## Crystals that contain zinc and their minimum direct gap, transverse speed of sound and shear modulus

The table lists the minimum direct gap, transverse speed of sound and shear modulus of 11 crystals that contain zinc. All values were calculated with r2SCAN in the unnamed code.

| crystal | minimum direct gap (eV) | transverse speed of sound (km/s) | shear modulus (GPa) |
|---|---|---|---|
| Mg4ZnCdO6 (Pm) | 3.2 | 4.3 | 95.7 |
| Zn3SeS2 (Imm2) | 2.3 | 2.7 | 33.8 |
| Zn4TeSe3 (P3m1) | 1.0 | 2.3 | 27.9 |
| Zn2HgTe3 (P6_3mc) | 0.7 | 1.8 | 19.8 |
| ZnWN2 (P6_3/mmc) | 1.8 | 3.3 | 126.3 |
| ZnCdHgTe3 (P3m1) | 0.5 | 1.6 | 16.2 |
| MgZnS2 (P3m1) | 3.0 | 2.9 | 25.8 |
| MgZn2O3 (P6_3mc) | 1.9 | 3.1 | 45.0 |
| Zn2Cd3Hg3Se8 (Cmm2) | 0.5 | 1.6 | 17.3 |
| ZnCu2GeS4 (I-42m) | 0.8 | 2.9 | 37.1 |
| Mg2ZnCdO4 (Pm) | 1.7 | 2.8 | 37.7 |

Group the crystals by whether they contain mercury. There are 3 that do, with a mean minimum direct gap of 0.6 eV. The others have a mean minimum direct gap of 2.0 eV. As a rule, a larger minimum direct gap goes with a higher transverse speed of sound in this table. The tendency does not hold for Zn3SeS2 and ZnCu2GeS4. The minimum direct gap of Zn3SeS2 is 2.3 eV, that of ZnCu2GeS4 is 0.8 eV. The transverse speed of sound of Zn3SeS2 is 2.7 km/s, that of ZnCu2GeS4 is 2.9 km/s, so it is lower for Zn3SeS2.